For 9 crystals that contain oxygen we calculated the band gaps with HSE06 in the unnamed code, and the results are gathered in the table below. Structure relaxation was done separately with r2SCAN before the calculations shown here. The mean atomic mass is not a result of the calculations but follows directly from the chemical formula.

| crystal | structure | mean atomic mass (u) | band gap (eV) |
|---|---|---|---|
| Al2SiGeO7 | Cm | 24 | 5.7 |
| SrMg2O3 | Immm | 31 | 5.0 |
| Sr2AlO4 | I4/mmm | 38 | 0.0 |
| AlSbO3 | R3m | 39 | 4.3 |
| LuAl2InO6 | P4/mmm | 44 | 1.0 |
| SrZnO2 | Pnma | 46 | 3.8 |
| BaTiO3 | Amm2 | 47 | 3.7 |
| Ba2LaTaO6 | R-3 | 69 | 5.2 |
| Hf3N2O3 | Cmcm | 76 | 4.6 |

The largest band gap in the table belongs to Al2SiGeO7 (5.7 eV), and the smallest to Sr2AlO4 (0.0 eV). In this table the band gap and the mean atomic mass show no clear relation to each other.